The table lists the density of states near the Fermi level and mean nearest-neighbour distance of 10 sheets that contain tellurium, which we calculate with PBE+D3(BJ) in VASP 6.6.1.

```
crystal                        form  DOS within 0.2 eV of the Fermi level (states/eV per atom)  mean nearest-neighbour distance (Å)
NbSbTe4                single layer                                                      0.551                               2.8817
HfTe2          parallel, Te over Te                                                      0.270                               2.8750
Sn3TeSe3S2             single layer                                                      0.163                               2.6759
HfTeS       turned 180°, Te over Hf                                                      0.224                               2.6495
CuTe                   single layer                                                      0.316                               2.5909
Pt2TeSe                single layer                                                      0.603                               2.5261
TiTeS                      2 layers                                                      0.442                               2.5231
ReTeS                  single layer                                                      0.751                               2.5088
NiTe                   single layer                                                      0.817                               2.4895
Ni3P3TeCl3             single layer                                                      0.565                               2.2481
```

Of all entries, NbSbTe4 has the largest mean nearest-neighbour distance, at 2.8817 Å, and Ni3P3TeCl3 has the smallest, at 2.2481 Å. Crystals with a larger mean nearest-neighbour distance mostly have a lower density of states near the Fermi level. NbSbTe4 and HfTeS run against this tendency: NbSbTe4 has the larger mean nearest-neighbour distance of the two (2.8817 Å against 2.6495 Å), yet its density of states near the Fermi level, 0.551 states/eV per atom, is higher than that of HfTeS, 0.224 states/eV per atom. Compare TiTeS and ReTeS: the mean nearest-neighbour distance is almost equal (2.5231 Å, 2.5088 Å), whereas the density of states near the Fermi level differs clearly (0.442 states/eV per atom, 0.751 states/eV per atom).